### Table of minimum direct gaps for crystals of space group R3m

The following minimum direct gaps of 15 crystals of space group R3m come from calculations I ran in the unnamed code with HSE06+D3(BJ). Before these calculations, I relaxed all structures with PBE. Note on the table: the mean atomic mass is taken from the formula and is not a calculated quantity. I cannot tell from these calculations whether every crystal listed can be made, and some are known only on paper.

| crystal | minimum direct gap (eV) | mean atomic mass (u) |
|---|---|---|
| Al2O3 | 5.75 | 20.4 |
| Si6GeC7 | 4.10 | 23.2 |
| YSc2InN4 | 2.70 | 43.7 |
| Al2Ga3P5 | 2.65 | 41.8 |
| YSc2GaN4 | 2.61 | 38.1 |
| ScInCdO4 | 2.59 | 48.0 |
| YSc2AlN4 | 2.45 | 32.7 |
| CdZnS2 | 2.36 | 60.5 |
| ZnCdSe2 | 1.60 | 83.9 |
| ZnCdTe2 | 1.53 | 108.2 |
| AlInAs2 | 0.93 | 72.9 |
| InAlSb2 | 0.75 | 96.3 |
| Cd3Hg2Se2S3 | 0.62 | 99.3 |
| CdHgTeSe | 0.30 | 129.9 |
| MgZnIN | 0.21 | 57.6 |

As a rule, a larger minimum direct gap goes with a lower mean atomic mass here, with some exceptions. The tendency does not hold for ZnCdTe2 and MgZnIN. Although ZnCdTe2 has the larger minimum direct gap, 1.53 eV compared with 0.21 eV, its mean atomic mass of 108.2 u is higher than the 57.6 u of MgZnIN. Replacing one element by the next in its group raises the minimum direct gap at every step (YSc2AlN4 2.45 eV, YSc2GaN4 2.61 eV, YSc2InN4 2.70 eV).